### Values of density of states near the Fermi level and maximum atomic spin moment in single layers

The table covers 10 single layers. Their density of states near the Fermi level and maximum atomic spin moment were obtained from calculations with WC in FLEUR. Before these calculations, all structures were relaxed with PBEsol.

| crystal | DOS within 0.2 eV of the Fermi level (states/eV per atom) | max. spin moment of an atom (μB) |
|---|---|---|
| VSnSe2S2 | 0.37 | 0.49 |
| CrFeO4 | 1.05 | 1.82 |
| CoPd5Br2 | 1.17 | 2.34 |
| TaCrS4 | 0.50 | 2.36 |
| TaCrTe4 | 0.35 | 2.50 |
| CrTe2 | 0.61 | 2.61 |
| Cr3S4 | 0.58 | 2.96 |
| Cr3Se4 | 0.47 | 3.33 |
| Cr3Te4 | 0.50 | 3.40 |
| FeCuCl4 | 0.53 | 3.70 |

There is no clear relation between maximum atomic spin moment and density of states near the Fermi level in this table.